Here we collect 8 crystals of space group Cmcm. For each, the lattice parameter c and volume per atom were calculated with SOGGA, using VASP.

```
crystal	c (Å)	volume per atom (Å³)
ZrPb2	4.36	24.297
ZrSn2	4.19	22.110
ZrGa2	3.77	17.704
ZrGe2	3.76	17.545
ZrSi	3.74	17.133
HfSi	3.71	16.517
NbSi	3.70	14.989
TiSi	3.58	14.399
```

Among these crystals, ZrPb2 has the largest volume per atom, at 24.297 Å³, and TiSi the smallest volume per atom, at 14.399 Å³. In this table, each crystal takes the same place whether we rank by lattice parameter c or by volume per atom. For the 4 crystals that contain silicon, the mean volume per atom comes to 15.759 Å³. The remaining crystals average 20.414 Å³.